The rows hold 19 crystals of space group C2/m. Their density and formation energy are calculated values, obtained with rev-vdW-DF2 in VASP. The mean atomic mass is not a calculated result. It follows from the formula.

| crystal | density (g/cm³) | mean atomic mass (u) | formation energy (eV/atom) |
|---|---|---|---|
| Sb6Te7Se2 | 6.2 | 118.78 | −0.146 |
| BiBr3 | 5.2 | 112.17 | −0.987 |
| ZrHf4Se10 | 7.1 | 106.33 | −1.350 |
| ZnHgSe2 | 8.0 | 105.98 | −0.232 |
| MnI2 | 5.2 | 102.91 | −0.675 |
| FePTe3 | 6.4 | 93.92 | −0.018 |
| CrPTe3 | 5.7 | 93.15 | −0.010 |
| AlTlBr4 | 5.1 | 91.83 | −1.206 |
| Sb2Se5 | 4.9 | 91.20 | −0.085 |
| Zr3Te2Se2S2 | 5.2 | 83.44 | −1.308 |
| Cd2Si2Te3S3 | 5.3 | 76.00 | −0.225 |
| Sb2AsO2 | 5.8 | 70.09 | −0.838 |
| TaNbS4 | 5.9 | 67.02 | −1.213 |
| Cu2OF2 | 5.1 | 36.22 | −1.190 |
| CrPS4 | 2.9 | 35.20 | −0.534 |
| Co2OF2 | 4.0 | 34.37 | −1.106 |
| ScBN2 | 3.8 | 20.95 | −1.257 |
| PdP6H12O4 | 2.0 | 16.02 | −0.444 |
| B3PN2 | 2.3 | 15.24 | −0.578 |

Crystals with a higher mean atomic mass tend to have a higher density. Exceptions exist. Take BiBr3: its mean atomic mass, 112.17 u, is higher than that of TaNbS4, 67.02 u. Yet its density, 5.2 g/cm³, is lower than that of TaNbS4, 5.9 g/cm³. The density of BiBr3 is below that of TaNbS4, though BiBr3 has the heavier atoms. Each atom of BiBr3 takes 35.6 Å³, against 19.0 Å³. Since density is mean atomic mass divided by volume per atom, that is the whole reason.